The following table contains the calculated defect formation energy, outward shift of the neighbours and maximum shift of a host atom for 10 nitrogen vacancies in crystals that contain nitrogen. All values were obtained with r2SCAN in the unnamed code.

```
crystal     crystal structure                                                     defect  defect formation energy (eV)  mean outward shift of neighbours (Å)  max. shift of a host atom (Å)
AlGa2N3                    Cm                  N vacancy (site 6 of 6), cell of 35 atoms                         5.276                                 -0.04                          0.147
Si2GeN4                    P1                 N vacancy (site 9 of 16), cell of 27 atoms                         4.593                                 -0.09                          0.185
Sc4InN5                  R-3m                  N vacancy (site 3 of 3), cell of 29 atoms                         4.148                                  0.09                          0.096
Al4Ga2P3N3               P3m1                  N vacancy (site 1 of 3), cell of 47 atoms                         4.284                                 -0.02                          0.411
Zr3Ti4N7                 C2/m                  N vacancy (site 4 of 4), cell of 41 atoms                         3.342                                  0.04                          0.086
Si2Ge3SnN8                R3m        N vacancy (next to 2 Ge and 2 Si), cell of 27 atoms                         3.833                                  0.03                          0.172
ZnN6                       C2                  N vacancy (site 6 of 8), cell of 41 atoms                         0.601                                 -0.29                          1.109
Sc3AlGaN5                  Cm        N vacancy (next to 1 Al and 5 Sc), cell of 29 atoms                         4.314                                  0.07                          0.100
Ti3Nb2CN4                  Cm                  N vacancy (site 3 of 4), cell of 29 atoms                         2.726                                  0.08                          0.117
HfTi2NbN4                C2/m  N vacancy (next to 2 Hf, 1 Nb and 3 Ti), cell of 31 atoms                         2.975                                  0.05                          0.133
```

Crystals with a larger maximum shift of a host atom generally had a smaller outward shift of the neighbours, although the trend was not strict. Compared with the N vacancy in Zr3Ti4N7, the N vacancy in Ti3Nb2CN4 had a larger maximum shift of a host atom (0.117 Å against 0.086 Å) but a larger outward shift of the neighbours (0.08 Å against 0.04 Å), contrary to the trend. The outward shift of the neighbours ranged from -0.29 Å for the N vacancy in ZnN6 to 0.09 Å for the N vacancy in Sc4InN5. Only neutral defects were considered, with energies referenced to exchange of atoms with the pure elements.